For 7 crystals of three elements, we calculated the Poisson's ratio, Young's modulus and band gap with r2SCAN+rVV10, using the unnamed code. The results are collected in the table below.

| crystal | structure | Poisson's ratio | Young's modulus (GPa) | band gap (eV) |
|---|---|---|---|---|
| ScAlO3 | R3c | 0.2635 | 280.54 | 5.260 |
| Ca4As2O | I4/mmm | 0.2056 | 113.27 | 1.541 |
| W3MoTe8 | P-6m2 | 0.1873 | 75.32 | 0.926 |
| As2Te2Se | R-3m | 0.2317 | 57.74 | 0.595 |
| ZnCoS2 | P-4m2 | 0.2402 | 49.58 | 1.180 |
| CdCoSe2 | P-4m2 | 0.2928 | 33.89 | 0.455 |
| GePb3Se4 | Pm | 0.2826 | 32.62 | 0.472 |

The largest band gap in the table belongs to ScAlO3 (5.260 eV), and the smallest to CdCoSe2 (0.455 eV). As a rule, though not without exceptions, the crystals with the larger band gaps also show the higher Young's moduli. Compared with W3MoTe8, ZnCoS2 has a larger band gap (1.180 eV versus 0.926 eV) but a Young's modulus that is lower (49.58 GPa versus 75.32 GPa), contrary to the general tendency. The 3 crystals that contain selenium have a mean band gap of 0.507 eV, the others one of 2.227 eV.